Below are 9 crystals that contain tellurium with their effective electron mass, density, formation energy and mean nearest-neighbour distance. We computed them with SCAN+rVV10, using VASP.

| crystal | structure | electron mass (mₑ) | density (g/cm³) | formation energy (eV/atom) | mean nearest-neighbour distance (Å) |
|---|---|---|---|---|---|
| Sb2Te2Se3 | C2/m | 0.17 | 5.3 | -0.019 | 2.73 |
| CdAg2SiTe4 | I-42m | 0.07 | 5.9 | -0.140 | 2.63 |
| InGeTe3 | P-31m | 0.15 | 5.9 | -0.199 | 2.63 |
| Bi4Te4SO | P2/m | 0.06 | 7.9 | -0.259 | 2.88 |
| AlGaTe5 | I-4 | 0.43 | 5.5 | -0.288 | 2.70 |
| InBiTeS2 | Pm | 0.27 | 6.4 | -0.394 | 2.71 |
| Al3CuP2Te2 | P-4m2 | 0.40 | 4.1 | -0.513 | 2.44 |
| Mg4Te3S | Cm | 0.28 | 3.5 | -1.110 | 2.62 |
| Mg4TeS3 | Cm | 0.28 | 2.7 | -1.468 | 2.48 |

Of all crystals here, Bi4Te4SO has the highest density (7.9 g/cm³) and Mg4TeS3 the lowest density (2.7 g/cm³). The density and the mean nearest-neighbour distance mostly go together: a higher density usually means a larger mean nearest-neighbour distance. CdAg2SiTe4 and Sb2Te2Se3 break the trend. With 5.9 g/cm³, the density of CdAg2SiTe4 is higher than the 5.3 g/cm³ of Sb2Te2Se3. The mean nearest-neighbour distance of CdAg2SiTe4 is smaller, though: 2.63 Å against 2.73 Å.